Calculated maximum gap near the Fermi level and outward shift of the neighbours of point defects in crystals that contain gallium

For 10 point defects in crystals that contain gallium, the table gives the maximum gap near the Fermi level and outward shift of the neighbours as calculated with LDA in Quantum ESPRESSO.

| crystal | crystal structure | defect | max. gap near the Fermi level (eV) | mean outward shift of neighbours (Å) |
|---|---|---|---|---|
| La2AlGaO6 | C2/m | Ga vacancy, cell of 39 atoms | 3.78 | 0.076 |
| InGaZnO4 | R3m | O vacancy (next to 1 Ga and 3 In), cell of 27 atoms | 0.48 | -0.017 |
| GaIn2N3 | P3m1 | N vacancy (site 1 of 6), cell of 35 atoms | 0.62 | -0.101 |
| LiGaO2 | R-3m | Li vacancy, cell of 27 atoms | 4.27 | 0.065 |
| AlGaIn4N6 | P3m1 | N vacancy (site 2 of 6), cell of 35 atoms | 0.58 | -0.104 |
| Al2GaInN4 | P-42m | Ga-on-In antisite, cell of 32 atoms | 2.14 | -0.142 |
| Ga3InGeO8 | Cm | O vacancy (site 2 of 8), cell of 25 atoms | 1.99 | -0.067 |
| Sc2GaIn2N5 | R3m | N vacancy (site 2 of 5), cell of 29 atoms | 1.30 | 0.028 |
| Ga2AsP | P-4m2 | P vacancy, cell of 31 atoms | 0.38 | -0.225 |
| Ga3AlN4 | Cmm2 | Ga-on-Al antisite, +1% biaxial strain in the (110) plane, cell of 32 atoms | 2.23 | 0.045 |

Of the crystals listed, the Ga vacancy in La2AlGaO6 has the largest outward shift of the neighbours, at 0.076 Å, and the P vacancy in Ga2AsP the smallest outward shift of the neighbours, at -0.225 Å. On the whole, the outward shift of the neighbours rises with the maximum gap near the Fermi level, though not in every case. The tendency does not hold for the Ga-on-In antisite in Al2GaInN4 and the O vacancy in InGaZnO4: the maximum gap near the Fermi level of the Ga-on-In antisite in Al2GaInN4 is larger (2.14 eV against 0.48 eV), but its outward shift of the neighbours, -0.142 Å, is smaller than that of the O vacancy in InGaZnO4, -0.017 Å. The 4 crystals that contain oxygen have a mean outward shift of the neighbours of 0.014 Å, the others one of -0.083 Å.